# Crystals of four elements: formation energy and maximum atomic spin moment

The table lists the formation energy and maximum atomic spin moment of 9 crystals of four elements, all calculated with LDA in SIESTA.

| crystal | formation energy (eV/atom) | max. spin moment of an atom (μB) |
|---|---|---|
| Li2MnSnS4 (I-42m) | -0.92 | 4.13 |
| V2MnNiO7 (C2) | -2.28 | 3.97 |
| VMnBi2Br2 (Pm) | -0.16 | 3.60 |
| Ba2NbFeO6 (P4/mmm) | -3.02 | 3.05 |
| CrAgP2Se6 (C2) | -0.16 | 2.81 |
| VSnSeS3 (P3m1) | -0.72 | 1.14 |
| CoIrSb2O6 (P4mm) | -1.09 | 0.94 |
| Re4TeSe5S2 (P3m1) | -0.11 | 0.00 |
| InCuSnO4 (Imma) | -1.45 | 0.00 |

The maximum atomic spin moment and the formation energy show no clear relation in this table. The 3 crystals that contain manganese have a mean maximum atomic spin moment of 3.90 μB, the others one of 1.32 μB.